Calculations with G0W0@HSE06 in VASP gave minimum direct gaps for 17 crystals that contain arsenic. The table collects the results. The crystal structures had been relaxed beforehand with r2SCAN. The mean atomic mass is not a calculated result. It follows from the formula.

| crystal | structure | minimum direct gap (eV) | mean atomic mass (u) |
|---|---|---|---|
| B6AsP5 | Cm | 2.2 | 24.55 |
| AlInAsP | P3m1 | 1.9 | 61.92 |
| AlCdAsSe | R3m | 2.4 | 73.32 |
| B3SbAsP | Cm | 1.8 | 43.35 |
| ZnAlAsSe | R3m | 2.9 | 61.56 |
| ZnSnAs2 | P-4m2 | 0.6 | 83.48 |
| Al3SbAs2 | I-4m2 | 2.3 | 58.76 |
| Ga2BAs2P | Imm2 | 1.6 | 55.18 |
| Ga3In2As5 | Imm2 | 1.0 | 81.34 |
| In3SbAsP | Cm | 0.5 | 95.35 |
| Al3SbAsP | Cm | 1.7 | 51.43 |
| Zn2Si2As3P | C2 | 1.9 | 55.33 |
| Al3As2P | I-4m2 | 2.8 | 43.63 |
| Ga2InAs2P | Imm2 | 1.6 | 72.51 |
| AlInSbAs | P3m1 | 0.9 | 84.62 |
| Zn2Sn2As3P | C2 | 1.1 | 77.99 |
| AlHgAsSe | R3m | 1.3 | 95.37 |

Of the crystals in the table, ZnAlAsSe has the largest minimum direct gap, at 2.9 eV. The smallest minimum direct gap belongs to In3SbAsP, at 0.5 eV. Crystals with a higher mean atomic mass mostly have a smaller minimum direct gap. The rule has exceptions. The tendency fails for AlCdAsSe and Ga2BAs2P. The mean atomic mass is 73.32 u for AlCdAsSe and 55.18 u for Ga2BAs2P. The minimum direct gap is 2.4 eV for AlCdAsSe and 1.6 eV for Ga2BAs2P, so that of AlCdAsSe is larger. The 5 crystals that contain indium have a mean minimum direct gap of 1.2 eV. For the others the mean is 1.9 eV.

Not every crystal listed here is known to be makeable. Some exist only as calculated structures.